For 16 crystals that contain indium, the shear modulus, density and volume per atom were calculated with PET-MAD-S 1.6 using UPET. The results are tabulated below. Unlike the other columns, the mean atomic mass followed directly from the formula.

```
crystal,structure,mean atomic mass (u),shear modulus (GPa),density (g/cm³),volume per atom (Å³)
YScInN3,Imm2,48.45,107.21,6.24,12.892
NbInSi2O8,I-4m2,32.66,97.44,5.10,10.626
InWO4,Cmmm,60.44,86.71,8.43,11.912
Ga3In2AsN4,P1,56.98,68.68,6.38,14.837
Y2ScIn3N6,Pm,54.27,59.82,5.89,15.293
Al2Ga3InAs4P2,Pm,61.63,39.67,4.47,22.881
Al2GaIn3As4P2,P1,69.15,34.68,4.67,24.596
Al2GaInSbAsP2,Pm,62.14,33.61,4.22,24.446
AlGa3In4Sb4As4,R3m,92.63,27.22,5.36,28.708
Sr2AlInSn2,P6_3mc,92.41,24.58,5.07,30.289
In2Pt,antifluorite,141.57,21.99,10.72,21.924
In2Cu2Te3S,C2,96.45,20.40,5.78,27.729
In2Ag7Au2Sn,Amm2,124.78,16.86,10.84,19.122
In2AgBiSe2,I-4m2,117.41,12.69,6.24,31.256
AlIn2Sb2N,C2/m,85.69,10.50,5.77,24.665
La2MgInAg4,P4/mmm,106.05,5.77,7.50,23.468
```

At the top of the range for shear modulus stood YScInN3 with 107.21 GPa, and at the bottom stood La2MgInAg4 with 5.77 GPa. The table showed a tendency for the shear modulus to be lower in crystals whose mean atomic mass was higher.

One case ran the other way: In2Pt, with the higher mean atomic mass (141.57 u against 85.69 u for AlIn2Sb2N), had a shear modulus of 21.99 GPa, higher than the 10.50 GPa of AlIn2Sb2N. The mean atomic mass of InWO4 (60.44 u) was close to that of Al2Ga3InAs4P2 (61.63 u). Their shear modulus still differed clearly, at 86.71 GPa against 39.67 GPa.